The table lists the mean nearest-neighbour distance and density of 9 crystals of space group P3m1, calculated with revTPSS in VASP 6.6.1.

```
crystal,mean nearest-neighbour distance (Å),density (g/cm³)
In2AsP,2.59,5.12
Hg2SeS,2.61,7.52
HfW2CN2,2.17,15.10
SiSn,2.60,4.50
Cd2SeS,2.59,5.08
GaIn2As3,2.55,5.44
GeSnSeS,2.65,5.25
Si5C,2.13,2.54
LaLuO3,2.27,8.35
```

Values of mean nearest-neighbour distance range from 2.13 Å for Si5C to 2.65 Å for GeSnSeS. Knowing the mean nearest-neighbour distance of a crystal here says little about its density.